### Density of states near the Fermi level, volume per atom and density computed for crystals of space group Amm2

What follows is a table of density of states near the Fermi level, volume per atom and density for 14 crystals of space group Amm2, computed with PBEsol in the unnamed plane-wave code. The mean atomic mass is fixed by the formula, so it is not something the calculations produced.

```
crystal       DOS within 0.2 eV of the Fermi level (states/eV per atom)  mean atomic mass (u)  volume per atom (Å³)  density (g/cm³)
NbMoO5                                                              0.3                 38.41                 13.37             4.77
TiWO5                                                               0.1                 44.53                 12.87             5.74
AlInAs2                                                             0.5                 72.91                 20.47             5.91
WSiO5                                                               0.1                 41.70                 11.40             6.07
Y3Mg3Ag2Hg                                                          1.0                 84.00                 22.83             6.11
TiNbB2                                                              0.4                 40.60                 10.80             6.24
Ti3Mo3Si4                                                           0.7                 54.38                 14.35             6.29
NbWO5                                                               0.5                 50.96                 13.42             6.31
GdYGe2                                                              0.6                 97.85                 22.33             7.28
Co7Cu3                                                              0.8                 60.32                 10.65             9.41
NiCu2Sn                                                             0.4                 76.12                 13.27             9.52
Au4SiPbSb2P2                                                        0.3                132.86                 22.86             9.65
ZrHf2TiN2                                                           0.4                 87.35                 14.48            10.01
Hf2TiTaN2                                                           0.4                102.30                 13.83            12.28
```

- There is a tendency for a higher mean atomic mass to go with a larger volume per atom. It is a tendency, not a strict rule.
- Compare Co7Cu3 with NbMoO5: the mean atomic mass is 60.32 u for Co7Cu3 and 38.41 u for NbMoO5, so Co7Cu3 has the higher mean atomic mass. Even so, its volume per atom of 10.65 Å³ is smaller than the 13.37 Å³ of NbMoO5.
- Au4SiPbSb2P2 has the largest volume per atom in the table, at 22.86 Å³. The smallest volume per atom belongs to Co7Cu3, at 10.65 Å³.